The distance to the site's neighbours and change in volume per atom of 9 arsenic-doped crystals are tabulated below. I obtained them from calculations with r2SCAN, carried out in VASP 6.6.1.

```
crystal    crystal structure                      defect  mean distance to neighbours (Å)  change in volume (%)
Ir3S8                    R-3  As-doped, cell of 33 atoms                           2.4087                 0.057
VAg3Te4                P-43m  As-doped, cell of 32 atoms                           2.4885                -1.190
CdO                rock salt  As-doped, cell of 32 atoms                           2.5703                 4.387
Ta2NbGe6                C222  As-doped, cell of 36 atoms                           2.8047                 0.141
Si5C                   I-4m2  As-doped, cell of 30 atoms                           2.4929                 4.004
Pd2Si           antifluorite  As-doped, cell of 24 atoms                           2.5241                 1.293
PbSe2                 I4/mcm  As-doped, cell of 24 atoms                           2.3889                -0.162
Rh3Pb2Se2               R-3m  As-doped, cell of 28 atoms                           2.6472                -1.249
TaSiC2                  P3m1  As-doped, cell of 48 atoms                           2.2387                 2.632
```

There is no consistent pattern linking change in volume per atom to distance to the site's neighbours among these entries.